### Computed lattice parameter a and density for crystals of space group Pm-3m that contain boron

Below, 6 crystals of space group Pm-3m that contain boron are listed together with their lattice parameter a and density. All values were computed in SevenNet with SevenNet-0.

```json
[
  {"crystal": "Ti3AlB", "a (Å)": 4.24, "density (g/cm³)": 3.9},
  {"crystal": "LaB6", "a (Å)": 4.16, "density (g/cm³)": 4.7},
  {"crystal": "CeB6", "a (Å)": 4.12, "density (g/cm³)": 4.9},
  {"crystal": "Sc3PbB", "a (Å)": 4.69, "density (g/cm³)": 5.7},
  {"crystal": "ThB6", "a (Å)": 4.11, "density (g/cm³)": 7.1},
  {"crystal": "ZnNi3B", "a (Å)": 3.83, "density (g/cm³)": 7.5}
]
```

Sc3PbB and ZnNi3B mark the two ends of the lattice parameter a range, at 4.69 Å and 3.83 Å respectively. Density and lattice parameter a are negatively correlated in this set: crystals whose density is higher mostly have a smaller lattice parameter a. The trend does not hold for Sc3PbB and LaB6. Although the density of Sc3PbB, 5.7 g/cm³, is higher than that of LaB6, 4.7 g/cm³, the lattice parameter a of Sc3PbB (4.69 Å) is larger than that of LaB6 (4.16 Å).